Calculated electron affinity, minimum direct gap and ionisation energy of films with (11-20) faces

All values of electron affinity, minimum direct gap and ionisation energy in the table refer to 14 films with (11-20) faces and were computed with SIESTA 5.4.2 at the PBEsol level. All calculations were carried out on structures that had been relaxed beforehand using r2SCAN.

```
crystal	crystal structure	film	electron affinity (eV)	minimum direct gap (eV)	ionisation energy (eV)
KAsF6(11-20)	R-3	11.1 Å	3.96	5.3	9.26
ZnS(11-20)	wurtzite	5.8 Å	3.14	3.2	6.31
Cd5SeS4(11-20)	R3m	8.3 Å	4.22	1.8	5.99
Cd4Te2SeS(11-20)	R3m	8.8 Å	4.06	1.5	5.56
SiC(11-20)	wurtzite	6.2 Å, H-capped	1.97	3.3	5.27
Zn4HgTe5(11-20)	R3m	6.5 Å	3.52	1.7	5.24
Al2CO(11-20)	P-6m2	8.6 Å	2.78	2.5	5.10
GaInAsN(11-20)	P3m1	7.5 Å	4.42	0.6	5.05
Ga2In3Sb2As3(11-20)	R3m	4.3 Å	3.57	1.7	5.01
Ga4BSb2As3(11-20)	R3m	8.0 Å	4.12	0.9	4.74
Tl3AsSe3(11-20)	R3m	9.8 Å	3.30	1.3	4.53
ScInN2(11-20)	P3m1	3.6 Å	2.52	1.9	4.25
LuZnCuAs2(11-20)	P3m1	8.1 Å	3.39	0.8	4.00
NaSnP(11-20)	P6_3mc	5.9 Å	2.93	1.2	3.91
```

The minimum direct gap is largest for KAsF6(11-20) (5.3 eV) and smallest for GaInAsN(11-20) (0.6 eV). The ionisation energy and the minimum direct gap tend to increase together, so that crystals whose ionisation energy is higher mostly show a larger minimum direct gap. Not all pairs follow the trend. For Cd4Te2SeS(11-20), the ionisation energy is higher than for ScInN2(11-20) (5.56 eV against 4.25 eV), while the minimum direct gap of Cd4Te2SeS(11-20) (1.5 eV) is smaller than that of ScInN2(11-20) (1.9 eV). A further exception concerns GaInAsN(11-20) and Tl3AsSe3(11-20): although GaInAsN(11-20) has the higher ionisation energy (5.05 eV against 4.53 eV), its minimum direct gap of 0.6 eV is smaller than the 1.3 eV found for Tl3AsSe3(11-20). While the ionisation energy hardly differs between Al2CO(11-20) (5.10 eV) and GaInAsN(11-20) (5.05 eV), the minimum direct gap does, being 2.5 eV for the former and 0.6 eV for the latter.